Calculations with WC in FLEUR give the densities of states near the Fermi level of the 17 crystals of four elements listed below. The crystal structures had been relaxed with PBEsol before these calculations. Mean atomic masses are given by the formula of each crystal and are not results of the calculations.

```
crystal             DOS within 0.2 eV of the Fermi level (states/eV per atom)  mean atomic mass (u)
Sc6SiSnB (P-6)                                                          1.532                  47.5
CoNiW2Si2 (R-3m)                                                        0.504                  90.2
SrLaPd4As4 (C2/m)                                                       0.383                  95.2
BeFeNiSi (F-43m)                                                        0.489                  37.9
FeCo3Ni3Pt (P-4m2)                                                      1.125                  75.5
SrCaCo2O5 (Pmmm)                                                        0.635                  36.2
ZrNbNi2Si4 (Pmmm)                                                       0.879                  51.7
TiInFeCo (F-43m)                                                        0.311                  69.4
Al3NiPtIr (P4mm)                                                        0.313                  87.8
ZrNiSi2Ge2 (C2)                                                         0.508                  58.6
ScV2BrN2 (P-6m2)                                                        0.691                  42.5
MnCoNiPt (Imma)                                                         1.271                  91.9
Nb2VCN2 (P-6m2)                                                         0.418                  46.1
Ti3Al2WC2 (P3m1)                                                        0.356                  50.7
CoPd4PtSi3 (Pm)                                                         0.454                  84.9
ScTaV2Re2 (Imm2)                                                        0.460                 116.7
CoNiMo2Si2 (R-3m)                                                       0.895                  60.9
```

For these crystals, the density of states near the Fermi level and the mean atomic mass appear unrelated.